The table below lists maximum shift of a host atom, outward shift of the neighbours and defect formation energy for 7 point defects in crystals that contain tungsten, all calculated with rev-vdW-DF2 in VASP.

| crystal | crystal structure | defect | max. shift of a host atom (Å) | mean outward shift of neighbours (Å) | defect formation energy (eV) |
|---|---|---|---|---|---|
| WMoTe3S | P3m1 | Te vacancy (site 1 of 3), cell of 23 atoms | 0.1 | -0.10 | 2.383 |
| NbW3Te8 | Pm | Te vacancy (site 3 of 8), cell of 23 atoms | 0.2 | -0.04 | 2.799 |
| W2Mo2Te5Se3 | P3m1 | Te vacancy (site 1 of 5), cell of 35 atoms | 0.1 | -0.02 | 2.622 |
| TaWSe2S2 | P3m1 | Ta vacancy, cell of 23 atoms | 0.5 | 0.05 | 4.064 |
| W3MoTe4Se4 | P3m1 | W vacancy (next to 6 Se), cell of 35 atoms | 0.1 | 0.06 | 4.391 |
| TaWS4 | P-6m2 | S vacancy (next to 3 Ta), cell of 23 atoms | 0.3 | 0.15 | 3.048 |
| WTeSe | P-6m2 | Te-on-W antisite (next to 6 Se), cell of 36 atoms | 0.3 | 0.22 | 3.892 |

The largest outward shift of the neighbours in the table belongs to the Te-on-W antisite in WTeSe at 0.22 Å, and the smallest to the Te vacancy in WMoTe3S at -0.10 Å. By and large, the defect formation energy is higher for crystals whose outward shift of the neighbours is larger.

Not every crystal follows the trend. For the S vacancy in TaWS4 the outward shift of the neighbours is 0.15 Å, larger than the 0.05 Å of the Ta vacancy in TaWSe2S2, and still its defect formation energy (3.048 eV) is lower than that of the Ta vacancy in TaWSe2S2 (4.064 eV). Averaged over the 3 crystals that contain molybdenum, the outward shift of the neighbours is -0.02 Å, compared with 0.10 Å for the rest.

Defect energies are for the neutral state, taking the pure elements as the source and sink of atoms.